**Shear modulus and formation energy of crystals that contain sulfur, calculated values**

Here are the calculated shear modulus and formation energy for 6 crystals that contain sulfur, obtained with r2SCAN in VASP.

| crystal | shear modulus (GPa) | formation energy (eV/atom) |
|---|---|---|
| MgVS2 (C2/m) | 58.4 | -1.437 |
| BaCu2S2 (I4/mmm) | 33.5 | -1.125 |
| Cu2HgSiS4 (I-42m) | 30.8 | -0.501 |
| Sn3PbSe3S (P4/mmm) | 30.7 | -0.453 |
| AlGaAg2S4 (I-4) | 20.6 | -0.780 |
| GeS2 (I-42d) | 16.5 | -0.407 |

- GeS2 has the highest formation energy in the table (-0.407 eV/atom). The lowest formation energy belongs to MgVS2 (-1.437 eV/atom).
- Crystals with a higher shear modulus mostly have a lower formation energy, though not without exceptions.
- Cu2HgSiS4 and AlGaAg2S4 go against this. The shear modulus of Cu2HgSiS4 is higher (30.8 GPa against 20.6 GPa), but its formation energy is higher (-0.501 eV/atom against -0.780 eV/atom).

Whether each of these crystals can actually be made is not something these calculations show. Some are known only on paper.